Calculated formation energy, effective electron mass and minimum direct gap for crystals of space group C2/m that contain oxygen

What follows is a table of formation energy, effective electron mass and minimum direct gap for 13 crystals of space group C2/m that contain oxygen, computed with PBE in GPAW.

| crystal | formation energy (eV/atom) | electron mass (mₑ) | minimum direct gap (eV) |
|---|---|---|---|
| Y2Si2O7 | -3.193 | 0.520 | 4.9 |
| Sc2Si2O7 | -3.112 | 2.068 | 4.5 |
| Al4SiO8 | -2.842 | 0.394 | 4.6 |
| Al4GeO8 | -2.642 | 0.414 | 3.8 |
| Hf2In2O7 | -2.447 | 0.474 | 2.6 |
| LaTaSn2O6 | -2.258 | 0.411 | 2.1 |
| Zn2P2O7 | -1.891 | 0.416 | 4.1 |
| SiGe3O8 | -1.816 | 0.258 | 1.8 |
| HfCdCu2O4 | -1.645 | 0.555 | 1.4 |
| Zn2As2O7 | -1.231 | 0.273 | 2.2 |
| Co2PbAs2H2O10 | -1.065 | 1.134 | 0.5 |
| Bi4PIO4 | -0.816 | 0.168 | 0.4 |
| KCu7O4 | -0.483 | 1.125 | 0.8 |

Of all entries, KCu7O4 shows the highest formation energy, -0.483 eV/atom, and Y2Si2O7 the lowest, -3.193 eV/atom. Crystals with a larger minimum direct gap mostly have a lower formation energy, though not in every case. An exception shows up with Zn2P2O7, whose minimum direct gap of 4.1 eV is larger than that of Hf2In2O7 (2.6 eV). Its formation energy, -1.891 eV/atom, is nonetheless higher than the -2.447 eV/atom of Hf2In2O7. Averaged over the 4 crystals that contain silicon, the formation energy is -2.741 eV/atom, compared with -1.609 eV/atom for the rest.